## Table of density of states near the Fermi level and net spin moment per atom for crystals of two elements

For each of 14 crystals of two elements, the table gives the density of states near the Fermi level and net spin moment per atom as calculated with AM05 in VASP 6.6.1. Structures: relaxed with PBE prior to these calculations.

| crystal | structure | DOS within 0.2 eV of the Fermi level (states/eV per atom) | net moment per atom (μB) |
|---|---|---|---|
| Fe5Pt3 | Im-3m | 1.4 | 2.0 |
| Fe4C | Pm-3m | 1.0 | 1.6 |
| CrSb | NiAs type | 0.6 | 1.4 |
| CoPd | R-3m | 1.2 | 1.1 |
| Co5Cu3 | P-6m2 | 0.9 | 1.0 |
| Co2Ru | CdI2 type | 1.5 | 1.0 |
| Co3N | P6_322 | 1.2 | 0.7 |
| Ni2Pd | Immm | 1.7 | 0.6 |
| Ni3Pd | P4/mmm | 1.8 | 0.6 |
| NiPd | C2/m | 1.7 | 0.5 |
| NiPd | R-3m | 1.7 | 0.5 |
| MnSi | P2_13 | 0.7 | 0.5 |
| Co3Mo | P6_3/mmc | 0.8 | 0.2 |
| CoGe2 | CdI2 type | 0.7 | 0.0 |

Fe5Pt3 has the largest net spin moment per atom in the table, 2.0 μB. The smallest is that of CoGe2, 0.0 μB. No clear relation between density of states near the Fermi level and net spin moment per atom appears in this table.